This table holds mean nearest-neighbour distance, heat capacity at 300 K and Debye temperature of 10 crystals that contain aluminium. Each value is a PET-OMAD-S result from UPET.

```
crystal            mean nearest-neighbour distance (Å)  isobaric heat capacity at 300 K (J/(K·mol of atoms))  elastic Debye temperature (K)
SrAlSiH (P3m1)                                    2.12                                                 18.68                            439
BaAlGeH (P3m1)                                    2.15                                                 19.39                            326
Al3NiRu2 (P-3m1)                                  2.52                                                 22.22                            546
Al4Ni3Os (Im-3m)                                  2.51                                                 22.60                            471
AlGaCo2 (Heusler)                                 2.45                                                 22.73                            497
NbAl (Cmmm)                                       2.81                                                 22.79                            405
AlPt (P2_13)                                      2.59                                                 23.27                            323
AlPd (P2_13)                                      2.55                                                 23.31                            401
Al3Pd5 (Cmmm)                                     2.59                                                 23.77                            376
AlIn3Sb4 (I-42m)                                  2.73                                                 23.94                            209
```

Of all entries, NbAl shows the largest mean nearest-neighbour distance (2.81 Å) and SrAlSiH the smallest (2.12 Å). Mostly, the heat capacity at 300 K is higher in crystals whose mean nearest-neighbour distance is larger. NbAl and Al3Pd5 go against this. NbAl has the larger mean nearest-neighbour distance (2.81 Å against 2.59 Å), yet its heat capacity at 300 K is lower: 22.79 J/(K·mol of atoms) against 23.77 J/(K·mol of atoms).